# Results for point defects in crystals that contain germanium: maximum atomic spin moment, distance to the site's neighbours and substitution energy

For 14 point defects in crystals that contain germanium, the table gives the maximum atomic spin moment, distance to the site's neighbours and substitution energy as calculated with r2SCAN in the unnamed plane-wave code.

| crystal | crystal structure | defect | max. spin moment of an atom (μB) | mean distance to neighbours (Å) | substitution energy (eV) |
|---|---|---|---|---|---|
| CdGeP2 | I-42d | Ta-doped, cell of 32 atoms | 0.45 | 2.395 | 0.25 |
| FeGe2 | I4/mcm | Ni-doped, cell of 24 atoms | 2.06 | 2.543 | -0.09 |
| ZnGeO3 | Pnma | Ga-doped, cell of 40 atoms | 0.06 | 1.970 | 1.25 |
| Sc2Ge2O7 | C2/m | B-doped, cell of 33 atoms | 0.54 | 1.494 | 0.96 |
| GeSn3O8 | C2/m | V-doped, cell of 48 atoms | 0.82 | 1.950 | -2.13 |
| GeS2 | Fdd2 | In-doped, cell of 36 atoms | 0.10 | 2.472 | 0.71 |
| GeNi2O4 | spinel | P-doped, cell of 56 atoms | 1.68 | 2.137 | 5.36 |
| MnGaGe | P4/nmm | Al-doped, cell of 24 atoms | 2.83 | 2.667 | -0.09 |
| MgZnGe2O6 | R3 | N-doped, cell of 40 atoms | 0.60 | 1.973 | 4.93 |
| GeO2 | P4_2/mnm | Rh-doped, cell of 48 atoms | 0.56 | 1.956 | 3.09 |
| La2MgGeO6 | R-3 | Al-doped, cell of 40 atoms | 0.07 | 1.905 | -1.32 |
| Ge3N4 | P6_3/m | Mn-doped, cell of 42 atoms | 2.51 | 1.850 | 0.96 |
| Th2SiGeO8 | I-4m2 | In-doped, cell of 48 atoms | 0.05 | 2.011 | 3.64 |
| GeSn2Se5S | – | Sb-doped, sheet, cell of 27 atoms | 0.09 | 2.688 | 0.88 |

Knowing the substitution energy of a crystal here says little about its maximum atomic spin moment. The highest substitution energy in the table belongs to P-doped GeNi2O4, the lowest substitution energy to V-doped GeSn3O8.

Energies of the neutral defects are referred to the pure elements, with which the atoms are exchanged.